Band gap and mean nearest-neighbour distance for films that contain antimony

The table below lists the band gap and mean nearest-neighbour distance of 18 films that contain antimony. All values were calculated with PBEsol in VASP.

```json
[
  {"crystal": "SbO2(110)", "crystal structure": "C2/c", "film": "7.9 Å", "band gap (eV)": 0.0, "mean nearest-neighbour distance (Å)": 1.97},
  {"crystal": "CaAlCuSb2(11-20)", "crystal structure": "P3m1", "film": "4.4 Å", "band gap (eV)": 1.2, "mean nearest-neighbour distance (Å)": 2.66},
  {"crystal": "Cd3Au3Sn4Sb2(10-10)", "crystal structure": "–", "film": "12 Å, Sb at the surface", "band gap (eV)": 0.0, "mean nearest-neighbour distance (Å)": 2.80},
  {"crystal": "K3Sb(0001)", "crystal structure": "P6_3/mmc", "film": "10.7 Å", "band gap (eV)": 0.5, "mean nearest-neighbour distance (Å)": 3.53},
  {"crystal": "AlInSbAs(11-20)", "crystal structure": "R3m", "film": "8.6 Å", "band gap (eV)": 0.9, "mean nearest-neighbour distance (Å)": 2.57},
  {"crystal": "AlGa2Sb2As(11-20)", "crystal structure": "P3m1", "film": "4.2 Å", "band gap (eV)": 1.3, "mean nearest-neighbour distance (Å)": 2.51},
  {"crystal": "LiSbS2(001)", "crystal structure": "C2/c", "film": "8.2 Å", "band gap (eV)": 0.5, "mean nearest-neighbour distance (Å)": 2.52},
  {"crystal": "CeCuSb2(100)", "crystal structure": "P4/nmm", "film": "8.7 Å", "band gap (eV)": 0.0, "mean nearest-neighbour distance (Å)": 2.79},
  {"crystal": "AlSb(110)", "crystal structure": "zinc blende", "film": "4.4 Å", "band gap (eV)": 1.4, "mean nearest-neighbour distance (Å)": 2.62},
  {"crystal": "GaInSbN(11-20)", "crystal structure": "R3m", "film": "5.8 Å", "band gap (eV)": 0.0, "mean nearest-neighbour distance (Å)": 2.13},
  {"crystal": "InAlSb2(11-20)", "crystal structure": "R3m", "film": "9.0 Å", "band gap (eV)": 0.7, "mean nearest-neighbour distance (Å)": 2.70},
  {"crystal": "AlGa2InSb4(11-20)", "crystal structure": "P3m1", "film": "8.8 Å", "band gap (eV)": 0.9, "mean nearest-neighbour distance (Å)": 2.66},
  {"crystal": "TlSbPBr(11-20)", "crystal structure": "R3m", "film": "7.9 Å", "band gap (eV)": 1.1, "mean nearest-neighbour distance (Å)": 2.72},
  {"crystal": "Al2SbP(110)", "crystal structure": "–", "film": "8 Å, P at the surface", "band gap (eV)": 0.0, "mean nearest-neighbour distance (Å)": 2.55},
  {"crystal": "BiSb(0001)", "crystal structure": "–", "film": "8 Å, Sb at the surface", "band gap (eV)": 0.0, "mean nearest-neighbour distance (Å)": 3.02},
  {"crystal": "Ga4CdSb4S(11-20)", "crystal structure": "R3m", "film": "6.4 Å", "band gap (eV)": 0.3, "mean nearest-neighbour distance (Å)": 2.56},
  {"crystal": "Al2B2SbAs3(010)", "crystal structure": "Cm", "film": "7.4 Å", "band gap (eV)": 0.4, "mean nearest-neighbour distance (Å)": 2.19},
  {"crystal": "NiSb(11-20)", "crystal structure": "NiAs type", "film": "7.8 Å", "band gap (eV)": 0.0, "mean nearest-neighbour distance (Å)": 2.50}
]
```

In this table, the mean nearest-neighbour distance and the band gap are not related in any clear way. The mean nearest-neighbour distance is almost equal for AlGa2Sb2As(11-20) (2.51 Å) and LiSbS2(001) (2.52 Å). Their band gap, however, differs clearly, with 1.3 eV for AlGa2Sb2As(11-20) and 0.5 eV for LiSbS2(001). The mean nearest-neighbour distance runs from 1.97 Å for SbO2(110) up to 3.53 Å for K3Sb(0001).